We calculate the refractive index and maximum zone-centre phonon frequency without LO shift of 8 crystals that contain oxygen with PBEsol, using VASP 6.6.1, and collect the results in the table below.

```
crystal            long-wavelength refractive index  max. phonon at Γ, no LO shift (cm⁻¹)
AlPO4 (P3_221)                                  1.6                               1198.94
Zr2SiGeO8 (I-4m2)                               2.1                                962.29
LiAsO3 (R-3c)                                   2.0                                881.31
Mg4HfSiO8 (F-43m)                               1.8                                840.47
ZnBe3O4 (I-42m)                                 1.9                                785.81
SnO2 (P3_221)                                   2.0                                751.60
SrTiO3 (R-3)                                    2.2                                687.49
NaAgO (I4/mmm)                                  2.2                                513.50
```

Of all crystals listed, AlPO4 shows the highest maximum zone-centre phonon frequency without LO shift, at 1198.94 cm⁻¹, while NaAgO shows the lowest, at 513.50 cm⁻¹. Crystals with a higher maximum zone-centre phonon frequency without LO shift tend to have a lower refractive index, although the trend is not strict. Compared with ZnBe3O4, Zr2SiGeO8 has a higher maximum zone-centre phonon frequency without LO shift (962.29 cm⁻¹ against 785.81 cm⁻¹) but a higher refractive index (2.1 against 1.9), contrary to the trend.